The surface energy, density of states near the Fermi level, mean nearest-neighbour distance and work function of films that contain nickel

This table gives 8 films that contain nickel and their surface energy, density of states near the Fermi level, mean nearest-neighbour distance and work function. All values come from PBEsol calculations run in the unnamed plane-wave code.

| crystal | crystal structure | film | surface energy (J/m²) | DOS within 0.2 eV of the Fermi level (states/eV per atom) | mean nearest-neighbour distance (Å) | work function (eV) |
|---|---|---|---|---|---|---|
| TiNiSi4(11-20) | R-3m | 9.1 Å | 1.64 | 0.424 | 2.33 | 4.7 |
| NiPtSi(100) | I-4m2 | 9.7 Å | 1.72 | 0.427 | 2.34 | 5.1 |
| Zr2Ni(101) | I4/mcm | 10.0 Å | 1.98 | 1.147 | 2.60 | 3.6 |
| NiAs(010) | Cmc2_1 | 5.4 Å | 1.18 | 0.505 | 2.29 | 4.8 |
| Ni3Sn2Bi2(110) | C2/m | 11.6 Å | 0.96 | 0.481 | 2.56 | 4.3 |
| Al3Ni2Au3(110) | P4mm | 4.6 Å | 1.09 | 0.564 | 2.52 | 4.7 |
| Ni3Se4(001) | C2/m | 5.3 Å | 0.84 | 0.820 | 2.21 | 5.2 |
| Ni2Ag3(100) | C2/m | 3.8 Å | 1.51 | 1.250 | 2.56 | 4.5 |

Crystals with a larger work function mostly have a smaller mean nearest-neighbour distance. NiPtSi(100) and TiNiSi4(11-20) are an exception. NiPtSi(100) has the larger work function (5.1 eV against 4.7 eV). Yet its mean nearest-neighbour distance is larger, at 2.34 Å against 2.33 Å. The smallest mean nearest-neighbour distance is found for Ni3Se4(001), with 2.21 Å. The largest is found for Zr2Ni(101), with 2.60 Å.